Crystals that contain antimony, minimum direct gaps

This entry collects minimum direct gaps of 8 crystals that contain antimony. We calculated everything with G0W0@PBE, using VASP. Structures come from an earlier relaxation with r2SCAN. Mean atomic mass is worked out from the formula, not computed in the runs.

| crystal | mean atomic mass (u) | minimum direct gap (eV) |
|---|---|---|
| ScSbO3 (R-3) | 43 | 4.262 |
| BiSbO3 (R-3) | 76 | 3.327 |
| AlSb (zinc blende) | 74 | 2.245 |
| Al3SbAs2 (I-4m2) | 59 | 1.963 |
| Al2Ga2SbAs3 (Pm) | 67 | 1.323 |
| Al2Ga2SbP3 (Pm) | 51 | 1.223 |
| K3Sb (P6_3/mmc) | 60 | 0.776 |
| Li2AgSb (F-43m) | 61 | 0.556 |

In this table, mean atomic mass and minimum direct gap don't show any clear relation. ScSbO3 comes out with the largest minimum direct gap, 4.262 eV. The smallest minimum direct gap belongs to Li2AgSb, at 0.556 eV.